This page collects calculated ionisation energy, mean nearest-neighbour distance and surface energy for 12 films that contain silicon. The calculations were carried out in VASP at the PBEsol level.

```
crystal          crystal structure    film  ionisation energy (eV)  mean nearest-neighbour distance (Å)  surface energy (J/m²)
SrAl2Si2(11-20)              P-3m1  10.4 Å                     3.6                               2.6078                    0.9
HfSiC2(11-20)                  R3m   9.8 Å                     3.8                               1.9268                    1.6
Mg4SiGe(11-20)                R-3m  11.2 Å                     4.0                               2.7084                    0.9
Si3C(11-20)                   P3m1   6.7 Å                     4.7                               1.9741                    0.8
ZrSiS(100)                  P4/nmm   7.0 Å                     4.8                               2.5099                    1.7
TiSi3C4(11-20)                P3m1   6.3 Å                     5.0                               1.8357                    2.4
Si4SnC(100)                   Imm2   3.6 Å                     5.1                               2.0941                    0.9
Si2CSO(010)                     Cc  12.3 Å                     6.1                               1.7723                    1.1
SiO2(001)                   rutile  12.1 Å                     6.6                               1.7259                    2.9
Si2N2O(110)                 Cmc2_1  14.1 Å                     6.8                               1.6606                    2.0
Al2Si2O7(001)                 C2/c   8.8 Å                     7.0                               1.6425                    1.5
SiGeO4(100)                P-42_1m   6.5 Å                     8.5                               1.7650                    1.2
```

Of all crystals in the table, Al2Si2O7(001) has the smallest mean nearest-neighbour distance (1.6425 Å) and Mg4SiGe(11-20) the largest (2.7084 Å). A tendency can be seen for the ionisation energy to be lower in crystals whose mean nearest-neighbour distance is larger. ZrSiS(100) and HfSiC2(11-20) go against this. Although the mean nearest-neighbour distance of ZrSiS(100) (2.5099 Å) is larger than that of HfSiC2(11-20) (1.9268 Å), a higher ionisation energy is obtained for ZrSiS(100): 4.8 eV against 3.8 eV.